**Crystals that contain sulfur compared by minimum direct gaps**

We calculate the minimum direct gaps of 10 crystals that contain sulfur. We use mBJ and run the calculations in VASP. The table below shows the results. The geometries are those relaxed with r2SCAN+D3(BJ), not with the method used for the values. Mean atomic mass is a property of the formula. It is not an output of the calculations.

| crystal | minimum direct gap (eV) | mean atomic mass (u) |
|---|---|---|
| CS2 (rutile) | 3.604 | 25 |
| Al4Se3S (P3m1) | 3.048 | 47 |
| Al8Te2Se3S3 (Cm) | 1.904 | 50 |
| WMo3S8 (Pmm2) | 1.579 | 61 |
| Ga8Te2Se3S3 (Cm) | 1.840 | 72 |
| In2Se2S (P-3m1) | 1.524 | 84 |
| BiSbS3 (Cm) | 1.107 | 85 |
| HfSnSe2S2 (P3m1) | 2.020 | 87 |
| WMoSe3S (Pm) | 1.372 | 91 |
| In8Te2Se3S3 (Cm) | 1.254 | 94 |

At the top of the minimum direct gap scale stands CS2, with 3.604 eV. At the bottom stands BiSbS3, with 1.107 eV. The table shows a trend. The mean atomic mass is usually lower in crystals whose minimum direct gap is larger.

An exception is HfSnSe2S2 against WMo3S8. Its minimum direct gap is larger (2.020 eV against 1.579 eV), yet its mean atomic mass is higher (87 u against 61 u). WMoSe3S and BiSbS3 also break the trend. WMoSe3S has the larger minimum direct gap, 1.372 eV against 1.107 eV. Yet its mean atomic mass is higher than that of BiSbS3, 91 u against 85 u. The series Al8Te2Se3S3 1.904 eV, Ga8Te2Se3S3 1.840 eV, In8Te2Se3S3 1.254 eV changes one element down a group. The minimum direct gap shrinks at every step.